# Formation energy and effective electron mass for a set of crystals of three elements

Each row is one of 9 crystals of three elements. The columns give the formation energy and effective electron mass. These are calculated values, obtained with revPBE+D3(BJ) in Quantum ESPRESSO.

```
crystal           structure  formation energy (eV/atom)  electron mass (mₑ)
LaAlO3     cubic perovskite                      −3.333               0.557
Ca4SO3                Pm-3m                      −2.684               0.513
Ca4S3O                Pm-3m                      −2.421               0.430
Rb3Ca2Cl7            I4/mmm                      −2.403               0.461
K3Ca2Cl7             I4/mmm                      −2.370               0.479
KBiO2                  P4mm                      −1.208               0.319
CdPbI4                 P3m1                      −0.932               0.503
MgHgS2                  R3m                      −0.872               0.132
BeHgS2                  R3m                      −0.547               0.155
```

Sorting by effective electron mass roughly reverses the order by formation energy. Crystals with a larger effective electron mass mostly have a lower formation energy. One exception is CdPbI4. It has a larger effective electron mass than Ca4S3O (0.503 mₑ against 0.430 mₑ), but its formation energy is higher (−0.932 eV/atom against −2.421 eV/atom). Of the crystals listed, 4 contain calcium. On average their formation energy is −2.470 eV/atom. The other crystals average −1.378 eV/atom. Among these crystals, the formation energy of BeHgS2 is highest, at −0.547 eV/atom. The formation energy of LaAlO3 is lowest, at −3.333 eV/atom.